Computed density of states near the Fermi level, substitution energy and change in volume per atom across lanthanum-doped crystals

This table collects calculated density of states near the Fermi level, substitution energy and change in volume per atom for 9 lanthanum-doped crystals, obtained with HSE06 in the unnamed plane-wave code.

| crystal | crystal structure | defect | DOS within 0.4 eV of the Fermi level (states/eV per atom) | substitution energy (eV) | change in volume (%) |
|---|---|---|---|---|---|
| WN | WC type | La-doped, cell of 36 atoms | 0.16 | −1.931 | 8.34 |
| BaGa6Ir | P4/mmm | La-doped, cell of 32 atoms | 0.30 | −0.978 | −1.67 |
| SrPt2Si | P6_222 | La-doped, cell of 36 atoms | 0.32 | −0.774 | −0.13 |
| YSi2 | I4_1/amd | La-doped, cell of 30 atoms | 0.38 | −0.277 | 1.21 |
| YB4 | P4/mbm | La-doped, cell of 40 atoms | 0.10 | 0.314 | 1.33 |
| Ba2Nb5O9 | P4/mmm | La-doped, cell of 32 atoms | 0.14 | 0.397 | −0.65 |
| YC2 | I4/mmm | La-doped, cell of 24 atoms | 0.23 | 0.418 | 2.86 |
| MoN | P6_3mc | La-doped, cell of 32 atoms | 0.30 | 2.497 | 4.71 |
| TiN | rock salt | La-doped, cell of 54 atoms | 0.29 | 4.710 | 3.55 |

The density of states near the Fermi level ranges from 0.10 states/eV per atom for La-doped YB4 to 0.38 states/eV per atom for La-doped YSi2. The data give no sign of a clear connection between density of states near the Fermi level and change in volume per atom.

All defects are neutral. Their energies are given for atoms exchanged with the pure elements.